## Computed values of maximum zone-centre phonon frequency without LO shift and minimum direct gap: crystals that contain potassium

This table contains calculated maximum zone-centre phonon frequency without LO shift and minimum direct gap for 11 crystals that contain potassium. Method: rev-vdW-DF2. Program: CP2K.

| crystal | max. phonon at Γ, no LO shift (cm⁻¹) | minimum direct gap (eV) |
|---|---|---|
| K2Ca2BrCl5 (Cmmm) | 286.83 | 4.3 |
| KLiTe (P6_3/mmc) | 340.96 | 2.2 |
| K2PdCl4 (P4/mmm) | 320.66 | 1.3 |
| KSnP (P6_3mc) | 301.13 | 0.7 |
| K3BaSe2Cl (P4/mmm) | 160.53 | 0.6 |
| K3BaSe2Br (P4/mmm) | 138.54 | 0.6 |
| KSnAs (P6_3mc) | 208.93 | 0.4 |
| KSnSb (P6_3mc) | 169.05 | 0.4 |
| K2Pb2SbP (P3m1) | 231.83 | 0.4 |
| K2Sn2SbP (P3m1) | 262.48 | 0.3 |
| K3Bi (Fm-3m) | 112.31 | 0.2 |

The minimum direct gap is largest for K2Ca2BrCl5 (4.3 eV) and smallest for K3Bi (0.2 eV). The table shows a tendency for the minimum direct gap to be larger in crystals whose maximum zone-centre phonon frequency without LO shift is higher. An exception is K2Sn2SbP: its maximum zone-centre phonon frequency without LO shift is higher than that of K3BaSe2Br (262.48 cm⁻¹ against 138.54 cm⁻¹), but its minimum direct gap is smaller (0.3 eV against 0.6 eV). The 3 crystals that contain chlorine have a mean minimum direct gap of 2.1 eV, the remaining ones a mean of 0.7 eV.